## Table of elastic constant C12 and elastic constant C13 for crystals of space group R-3 that contain tin

The table below lists the elastic constant C12 and elastic constant C13 of 12 crystals of space group R-3 that contain tin, all calculated with PET-OMAD-S in UPET.

```
crystal,C12 (GPa),C13 (GPa)
CdSnO3,134.63,93
MgSnO3,122.30,83
MgSnB2O6,100.53,72
CaSnB2O6,93.16,75
Na2WSnO6,91.88,88
CuAu5Sn6,72.64,62
CuAg4AuSn6,72.58,54
CuAg5Sn6,71.53,51
CuAg3Au2Sn6,69.55,53
SnPb6S7,28.20,45
Sn,24.55,27
CdSnF6,-5.63,16
```

In most cases, a higher elastic constant C12 goes together with a higher elastic constant C13. This does not hold for MgSnB2O6 compared with Na2WSnO6. With a higher elastic constant C12, 100.53 GPa versus 91.88 GPa, MgSnB2O6 nonetheless has a lower elastic constant C13, 72 GPa versus 88 GPa.

Calculations of this kind do not show whether all of these crystals can be made, and some of them exist only on paper.